**Table of density, net spin moment per atom and mean nearest-neighbour distance for crystals that contain bromine**

The workflow computed density, net spin moment per atom and mean nearest-neighbour distance for 10 crystals that contain bromine. It used PBE+D3(BJ) as the method and GPAW as the program. The results are collected in the following table.

```
crystal,structure,density (g/cm³),net moment per atom (μB),mean nearest-neighbour distance (Å)
CrBr2,P-1,4.572,0.000,2.517
Ti2I2BrCl3,Pm,3.905,0.012,2.513
Ti2Br3Cl3,Pm,3.605,0.038,2.460
TiBr3,P6_3/mcm,4.364,0.066,2.561
TiIrBr6,C2,5.654,0.125,2.514
OsI2Br2,Cmmm,6.977,0.165,2.550
TiBr3,P-1,4.497,0.250,2.544
MoBr3,P6_3/mcm,4.981,0.520,2.583
CrBr2,rutile,4.645,1.333,2.569
CrBr2,CdI2 type,4.751,1.333,2.637
```

Consider the 3 crystals that contain chromium. Their net spin moment per atom averages 0.889 μB. The remaining crystals average 0.168 μB. The net spin moment per atom and the mean nearest-neighbour distance mostly rise together. Where the net spin moment per atom is larger, the mean nearest-neighbour distance is usually larger too. The tendency does not hold for every pair. For Ti2Br3Cl3, the net spin moment per atom is larger than for CrBr2 (P-1) (0.038 μB and 0.000 μB), but the mean nearest-neighbour distance is smaller (2.460 Å and 2.517 Å).